The outward shift of the neighbours and maximum shift of a host atom given below were computed for 18 selenium vacancies at the rVV10 level, with the unnamed code used for all runs.

| crystal | crystal structure | defect | mean outward shift of neighbours (Å) | max. shift of a host atom (Å) |
|---|---|---|---|---|
| TaW3Te4Se4 | P3m1 | Se vacancy (site 3 of 4), cell of 35 atoms | 0.519 | 1.80 |
| HfIn2Se3 | P2_1/m | Se vacancy (1-fold site), cell of 47 atoms | 0.451 | 0.45 |
| Hf4TiSe10 | P-3m1 | Se vacancy (site 1 of 5), cell of 44 atoms | 0.306 | 0.33 |
| Ta2MoTe2Se4 | P3m1 | Se vacancy (site 1 of 4), cell of 35 atoms | 0.243 | 0.61 |
| Ga4TeSe3 | P3m1 | Se vacancy (site 3 of 3), cell of 31 atoms | 0.113 | 0.58 |
| ZrTaSn2Se8 | P2/m | Se vacancy (next to 2 Sn and 1 Ta), cell of 35 atoms | 0.102 | 0.50 |
| WSnTeSeS2 | P3m1 | Se vacancy, cell of 23 atoms | 0.070 | 0.42 |
| Zr3Te2Se4 | P3m1 | Se vacancy (site 3 of 4), cell of 35 atoms | 0.070 | 0.07 |
| Zr2TiSe4S2 | P3m1 | Se vacancy (site 1 of 4), cell of 35 atoms | 0.032 | 0.12 |
| Sn2TeSeS2 | P1 | Se vacancy (site 1 of 2), cell of 23 atoms | 0.020 | 0.56 |
| TaSn2Se4S2 | P3m1 | Se vacancy (site 3 of 4), cell of 35 atoms | -0.008 | 0.69 |
| Mo2TeSeS2 | P3m1 | Se vacancy (site 2 of 2), cell of 35 atoms | -0.025 | 0.07 |
| WMoSe3S | P3m1 | Se vacancy (site 3 of 3), cell of 23 atoms | -0.032 | 0.04 |
| GeBiSb3Se7 | P3m1 | Se vacancy (site 5 of 7), cell of 35 atoms | -0.067 | 0.38 |
| Ge4Sn4TeSe7 | Pm | Se vacancy (site 7 of 7), cell of 31 atoms | -0.123 | 0.80 |
| Al2Se5 | C2/m | Se vacancy (3-fold site), cell of 41 atoms | -0.168 | 0.29 |
| SnSe | Pnma | Se vacancy, cell of 31 atoms | -0.373 | 0.45 |
| GeSe | Pnma | Se vacancy, cell of 31 atoms | -0.440 | 0.47 |

Within this table, maximum shift of a host atom cannot be predicted from outward shift of the neighbours in any evident way. In terms of maximum shift of a host atom, the Se vacancy in TaW3Te4Se4 comes out on top with 1.80 Å, and the Se vacancy in WMoSe3S at the bottom with 0.04 Å. Averaged over the 4 crystals that contain tantalum, the maximum shift of a host atom comes to 0.90 Å, while the other crystals give a mean of 0.36 Å.